Band gap and electron affinity computed for a set of films that contain silicon

This table gives computed band gap and electron affinity for 11 films that contain silicon. The calculations used HSE06@PBE as implemented in GPAW 26.7.0. The crystal structures were relaxed beforehand with LDA.

| crystal | crystal structure | film | band gap (eV) | electron affinity (eV) |
|---|---|---|---|---|
| SiC(10-10) | wurtzite | 5.3 Å, H-capped | 4.4 | 1.27 |
| SiGeN2O(100) | P2_1 | 19.1 Å | 4.8 | 2.98 |
| ZrSiO4(110) | I4_1/amd | 4.6 Å | 6.0 | 3.00 |
| SiGe4(100) | C2/m | 11.4 Å, H-capped | 1.6 | 3.27 |
| SiO2(110) | rutile | 11.8 Å | 6.0 | 3.28 |
| Si3N4(0001) | P6_3/m | 7.2 Å | 3.3 | 3.32 |
| Si15Sb2N18(0001) | – | 7 Å, Sb at the surface | 2.4 | 3.37 |
| SiGe(001) | Pmma | 22.0 Å, H-capped | 1.2 | 3.56 |
| SiSn(0001) | R-3m | 13.7 Å, H-capped | 1.2 | 3.64 |
| SiGeSnN4(010) | P2_1/m | 7.8 Å | 1.3 | 5.17 |
| SiPbO4(100) | Pmn2_1 | 6.0 Å | 1.8 | 7.07 |

A larger electron affinity usually goes with a smaller band gap in this set. SiPbO4(100) and SiGe(001) run against this trend. SiPbO4(100) has the larger electron affinity (7.07 eV against 3.56 eV). Yet its band gap is larger (1.8 eV against 1.2 eV). SiO2(110) and SiC(10-10) form one more exception. The larger electron affinity belongs to SiO2(110) (3.28 eV, compared with 1.27 eV for SiC(10-10)). The band gap of SiO2(110), at 6.0 eV, is larger than the 4.4 eV found for SiC(10-10).